## Results for crystals that contain indium: basal-plane Drude plasma energy and density

For 10 crystals that contain indium, basal-plane Drude plasma energy and density were calculated with r2SCAN using the unnamed code. The results are given below.

```
crystal    structure  basal-plane Drude plasma energy (eV)  density (g/cm³)
InPd         WC type                                  6.53            10.01
In2Au2Pd       P-3m1                                  7.37            11.83
InAu2Sb        P-6m2                                  6.61            11.44
InAgAu2        I-4m2                                  7.99            13.95
InAu2SnSb       P3m1                                  7.51            10.17
Y3Mg2In        P-3m1                                  2.82             4.40
In2Ni3Ag      P6/mmm                                  4.17             8.52
Nb3In         P4/mmm                                  4.20             8.66
In2Co         P4/mmm                                  5.63             8.33
SrMg2InGe       I4mm                                  4.71             4.22
```

Of all entries, InAgAu2 has the highest basal-plane Drude plasma energy, 7.99 eV, and Y3Mg2In the lowest, 2.82 eV. The data show a tendency for a higher basal-plane Drude plasma energy to go with a higher density. Compare In2Co (basal-plane Drude plasma energy 5.63 eV, density 8.33 g/cm³) with Nb3In (basal-plane Drude plasma energy 4.20 eV, density 8.66 g/cm³). Here the crystal with the higher basal-plane Drude plasma energy has the lower density. Of the crystals in the table, 4 contain gold. Their mean basal-plane Drude plasma energy is 7.37 eV, compared with 4.68 eV for the others.